# Maximum atomic spin moments for a set of crystals that contain oxygen

The table below lists the maximum atomic spin moments of 13 crystals that contain oxygen, as calculated with r2SCAN in VASP. All structures used here were previously relaxed with PBE. The mean atomic mass in the table is not a result of the calculations but follows directly from the chemical formula.

```
crystal    structure  max. spin moment of an atom (μB)  mean atomic mass (u)
CoH4Cl2O2       Immm                             2.678                    18
CaMnO3        I4/mcm                             2.716                    29
LaTiAl2O6     P4/mmm                             1.044                    34
ZrTi2NbO8       C222                             0.346                    34
NbCrO4          Cmcm                             2.854                    35
MnO             R-3m                             4.456                    35
TiNbMo2O8       C2/m                             1.519                    38
CrPdO2          C2/m                             2.790                    48
HfVO4        P-42_1m                             1.099                    49
Ba3Cr2O8        R-3m                             0.996                    50
Sr2TaVO6      P4/mmm                             1.771                    50
Sr2MnHgO4     P4/mmm                             2.752                    62
Gd2O3          P-3m1                             6.753                    72
```

The maximum atomic spin moment ranges from 0.346 μB for ZrTi2NbO8 to 6.753 μB for Gd2O3. Within this table, the maximum atomic spin moment and the mean atomic mass show no clear relation to each other.